The following table gives calculated values of band gaps for 11 crystals that contain oxygen. The calculations were carried out in PySCF 2.15.1 at the PW91 level. Before these calculations, the crystal structures had been relaxed with PBEsol. The column giving the mean atomic mass is determined by the formula of each crystal rather than by the calculations.

| crystal | structure | mean atomic mass (u) | band gap (eV) |
|---|---|---|---|
| KInSeO | Pmm2 | 62.22 | 0.00 |
| CdCoO3 | cubic perovskite | 43.87 | 0.00 |
| Ag3AsO4 | P-43n | 57.82 | 0.00 |
| Ag6AsPO8 | P23 | 55.07 | 0.00 |
| Ag3PO4 | P-43n | 52.32 | 0.26 |
| GeO2 | rutile | 34.88 | 1.46 |
| PbTiO3 | P4mm | 60.61 | 1.71 |
| CdAs2O6 | P-31m | 39.81 | 2.05 |
| BaTiO3 | R3m | 46.64 | 2.20 |
| TiO2 | P4_2/nmc | 26.62 | 2.39 |
| SiO2 | P4_12_12 | 20.03 | 6.96 |

On the whole, the mean atomic mass is lower where the band gap is larger, even if not every pair of crystals follows this pattern. Not all crystals follow the trend, as PbTiO3 and CdCoO3 show. The band gap is larger for PbTiO3 (1.71 eV versus 0.00 eV), but the mean atomic mass of PbTiO3, 60.61 u, is higher than that of CdCoO3, 43.87 u.